**Calculated effective hole mass, effective electron mass and band gap for crystals that contain mercury**

This table holds calculated values of the effective hole mass, effective electron mass and band gap for 7 crystals that contain mercury. The calculations were done in GPAW at the LDA level. The crystal structures used here had been relaxed beforehand with r2SCAN. The mean atomic mass is not a calculated result. It follows directly from the chemical formula.

```
crystal             hole mass (mₑ)  electron mass (mₑ)  mean atomic mass (u)  band gap (eV)
Zn2CdHg2S5 (Imm2)            0.175                 0.1                    80          0.417
Zn3HgSe2S2 (Pmm2)            0.172                 0.1                    77          0.509
ZnCd9Hg2S12 (Cm)             0.234                 0.1                    78          0.627
AlInHgTe2S2 (C2)             0.261                 0.1                    95          0.673
Ga2HgSe4 (I-4)               0.220                 0.1                    94          0.852
Mg2BeCd2HgSe6 (Pm)           0.255                 0.1                    80          0.887
CsHgAs3O6 (R3)               0.938                 1.0                    59          1.537
```

Crystals with a larger band gap mostly have a larger effective hole mass as well, although this is a tendency rather than a strict rule. Compare Zn3HgSe2S2 with Zn2CdHg2S5. Although the band gap of Zn3HgSe2S2 (0.509 eV) is larger than that of Zn2CdHg2S5 (0.417 eV), the effective hole mass of Zn3HgSe2S2 (0.172 mₑ) is smaller than that of Zn2CdHg2S5 (0.175 mₑ). CsHgAs3O6 has the largest band gap of the table, 1.537 eV. At the other end is Zn2CdHg2S5, with 0.417 eV. If we separate out the 4 crystals that contain sulfur, their band gap averages 0.556 eV. For the rest, the average is 1.092 eV. As a rule, band gaps from LDA come out smaller than those found by measurement.